The table lists the maximum shift of a host atom and defect formation energy of 17 point defects in crystals that contain silicon, calculated with PBE in Quantum ESPRESSO.

\begin{tabular}{lrrrr}
\hline
crystal & crystal structure & defect & max. shift of a host atom (Å) & defect formation energy (eV) \\
\hline
Si4GeC3 & P-43m & Si-on-Ge antisite, cell of 32 atoms & 0.024 & -0.4 \\
Si2Ge3C3 & P3m1 & Ge-on-Si antisite (site 1 of 2), cell of 32 atoms & 0.058 & 0.7 \\
SiC & P6\_3mc & C vacancy (site 1 of 3), cell of 47 atoms & 0.067 & 3.5 \\
CoMoSi & half-Heusler & Si vacancy, cell of 23 atoms & 0.068 & 2.0 \\
SiGe5N8 & F-43m & N vacancy (next to 3 Ge and 1 Si), cell of 27 atoms & 0.079 & 3.0 \\
Ti2SiGe & Pmmm & Ge vacancy, cell of 31 atoms & 0.100 & 2.0 \\
SiGe & Pmma & Si interstitial, cell of 33 atoms & 0.116 & 3.8 \\
MoSi2C3 & P3m1 & Cu interstitial, cell of 25 atoms & 0.124 & 2.9 \\
TiTa2Si4Ge2 & C2 & Ti-on-Si antisite (next to 5 Si, 2 Ta and 3 Ti), cell of 27 atoms & 0.124 & 1.0 \\
SiGeSn2 & R3m & Sn-on-Si antisite, cell of 28 atoms & 0.173 & -0.2 \\
SiGe4Sn3 & P3m1 & Ge vacancy (next to 3 Ge and 1 Si), cell of 31 atoms & 0.300 & 2.0 \\
SiO2 & C2 & O vacancy (site 7 of 8), cell of 23 atoms & 0.389 & 1.4 \\
Si5Ge2 & R3m & Ge vacancy (site 3 of 4), cell of 41 atoms & 0.392 & 3.2 \\
Si2Ge5Sn & R3m & Ge vacancy (site 4 of 5), cell of 31 atoms & 0.438 & 2.4 \\
HfSiC2 & P3m1 & Si-on-C antisite (next to 1 Hf and 3 Si), cell of 32 atoms & 0.477 & 1.4 \\
Si3Ge4Sn & R3m & Ge vacancy (site 8 of 8), cell of 47 atoms & 0.527 & 0.1 \\
Si3GeO8 & Cmmm & F interstitial, cell of 25 atoms & 0.780 & 4.3 \\
\hline
\end{tabular}

The largest maximum shift of a host atom belongs to the F interstitial in Si3GeO8 (0.780 Å), the smallest maximum shift of a host atom to the Si-on-Ge antisite in Si4GeC3 (0.024 Å). Knowing the maximum shift of a host atom says little here about the defect formation energy.

The energies given are for neutral defects, taking the pure elements as the source and sink of exchanged atoms.